We calculated the work function, mean nearest-neighbour distance and density of states near the Fermi level of 8 films that contain carbon with PBEsol, using VASP 6.6.1, and collected the results in the table.

\begin{tabular}{lrrrrr}
\hline
crystal & crystal structure & film & work function (eV) & mean nearest-neighbour distance (Å) & DOS within 0.2 eV of the Fermi level (states/eV per atom) \\
\hline
Ni3B2C(001) & – & 9 Å, C at the surface & 5.328 & 1.8773 & 0.5 \\
HfTi2CN2(10-10) & P-3m1 & 8.0 Å & 4.052 & 2.0242 & 0.4 \\
Ti3CN2(010) & Cmmm & 12.7 Å & 3.469 & 2.0689 & 0.4 \\
Ta3Nb2C5(010) & Immm & 4.4 Å & 3.421 & 2.1319 & 0.3 \\
Zr2HfCN2(10-10) & P-3m1 & 8.4 Å & 3.640 & 2.1372 & 0.3 \\
ZrHf3CN(010) & Amm2 & 7.5 Å & 3.479 & 2.2087 & 0.8 \\
Zr2CN(11-20) & R-3m & 9.8 Å & 3.146 & 2.2172 & 0.4 \\
Y2C(11-20) & – & 7 Å, Y at the surface & 2.791 & 2.2788 & 0.9 \\
\hline
\end{tabular}

The mean nearest-neighbour distance ranges from 1.8773 Å for Ni3B2C(001) up to 2.2788 Å for Y2C(11-20). As a rule, the larger the mean nearest-neighbour distance, the smaller the work function, though not without exceptions. An exception is Zr2HfCN2(10-10): its mean nearest-neighbour distance is larger than that of Ti3CN2(010) (2.1372 Å against 2.0689 Å), yet its work function is larger (3.640 eV against 3.469 eV).